# Calculated reflectance at 589 nm and extinction coefficient at 589 nm of crystals of three elements

Using Elk 10.4.9 with PBEsol, I obtained reflectance at 589 nm and extinction coefficient at 589 nm for 7 crystals of three elements. These are listed in the table. The geometries had been relaxed with r2SCAN before I ran these calculations. Unlike the other values, the mean atomic mass follows from the formula alone.

| crystal | reflectance at 589 nm (%) | extinction coefficient at 589 nm | mean atomic mass (u) |
|---|---|---|---|
| Y3AlN (Pm-3m) | 57.69 | 3.6 | 61.5 |
| Ta3NbAl12 (Im-3m) | 53.30 | 2.7 | 60.0 |
| Ti3NbAl12 (Im-3m) | 49.08 | 2.8 | 35.0 |
| Ca3SnO (Pm-3m) | 42.22 | 1.9 | 51.0 |
| CdHgS2 (P4/mmm) | 35.38 | 0.5 | 94.3 |
| PbTiO3 (cubic perovskite) | 29.85 | 0.0 | 60.6 |
| NbPbO3 (cubic perovskite) | 9.44 | 0.5 | 69.6 |

The highest reflectance at 589 nm in the table belongs to Y3AlN (57.69 %), the lowest to NbPbO3 (9.44 %). Sorting by extinction coefficient at 589 nm shows a tendency: the crystals with a higher extinction coefficient at 589 nm mostly have a higher reflectance at 589 nm. An exception is Ti3NbAl12: its extinction coefficient at 589 nm (2.8) is higher than that of Ta3NbAl12 (2.7), yet its reflectance at 589 nm (49.08 %) is lower than that of Ta3NbAl12 (53.30 %). I separated the 3 crystals that contain aluminium from the rest. Their mean reflectance at 589 nm is 53.36 %, that of the rest 29.22 %.